The following 8 crystals of space group P3m1 that contain fluorine are listed with their band gaps, as calculated with HSE06@PBE in the program GPAW 26.7.0. The crystal structures had been relaxed with PBEsol before these calculations. The mean atomic mass requires no calculation beyond the formula, so it is not a computed result.

```
crystal   band gap (eV)  mean atomic mass (u)
CsHfTlF6            7.2                  70.0
BaSrPbF6            6.2                  60.7
CsRbHfF6            9.6                  56.8
CsKHfF6             9.5                  51.6
CsRbSnF6            7.8                  50.1
MgZnAsF             1.4                  45.9
CsKGeF6             8.3                  39.8
RbKGeF6             8.5                  34.6
```

The largest band gap in the table belongs to CsRbHfF6 (9.6 eV), the smallest to MgZnAsF (1.4 eV). No consistent pattern links the band gap to the mean atomic mass in these data. Taking the 5 crystals that contain caesium as a group, their mean band gap is 8.5 eV. The remaining crystals average 5.4 eV.